For 7 crystals of space group P6_3/mmc, the table gives the density of states near the Fermi level, mean nearest-neighbour distance and density. These are calculated values, obtained with MS-B86bl in VASP. The mean atomic mass is fixed by the composition, so it is given here without any calculation.

| crystal | DOS within 0.2 eV of the Fermi level (states/eV per atom) | mean atomic mass (u) | mean nearest-neighbour distance (Å) | density (g/cm³) |
|---|---|---|---|---|
| HfP | 0.246 | 104.73 | 2.58 | 9.7 |
| Al3Pt | 0.439 | 69.01 | 2.52 | 7.2 |
| Cu | 0.310 | 63.55 | 2.52 | 9.2 |
| ZrP | 0.285 | 61.10 | 2.62 | 5.4 |
| Al3Rh | 0.209 | 45.96 | 2.51 | 5.0 |
| Al3Co | 0.208 | 34.97 | 2.42 | 4.2 |
| TiN | 0.494 | 30.94 | 2.03 | 4.5 |

In this table, the density and the density of states near the Fermi level show no clear relation to each other. The density of states near the Fermi level ranges from 0.208 states/eV per atom for Al3Co up to 0.494 states/eV per atom for TiN.